Calculated band gaps for crystals of space group I-42m

Take 11 crystals of space group I-42m. Their band gaps were worked out with PBE in GPAW 26.7.0, and that is what the table shows. The geometries used here come from an earlier relaxation with PBEsol. We didn't calculate the mean atomic mass. You can read it off the chemical formula.

```
crystal     band gap (eV)  mean atomic mass (u)
MnIn2PbTe4           0.00                 125.3
GaIn3Te4             0.00                 115.6
In2CdSe4             0.81                  94.0
Zr3HfSe8             0.46                  90.3
CaCu2SiTe4           0.87                  88.2
ZnCu2GeSe4           0.00                  72.6
SrZr2PbO6            3.40                  57.3
Ga3InP4              1.46                  56.0
NaLaSn2O6            2.09                  49.5
BaCaTi2O6            2.04                  36.9
ZrTi3O8              2.55                  30.2
```

The mean band gap is 2.52 eV for the 4 crystals that contain oxygen and 0.51 eV for all the rest. If you sort by mean atomic mass, the band gaps tend to drop as you go, so a higher mean atomic mass mostly goes with a smaller band gap. The tendency does not hold for every pair. In2CdSe4 has the higher mean atomic mass (94.0 u against 72.6 u for ZnCu2GeSe4), yet its band gap of 0.81 eV is larger than that of ZnCu2GeSe4, at 0.00 eV.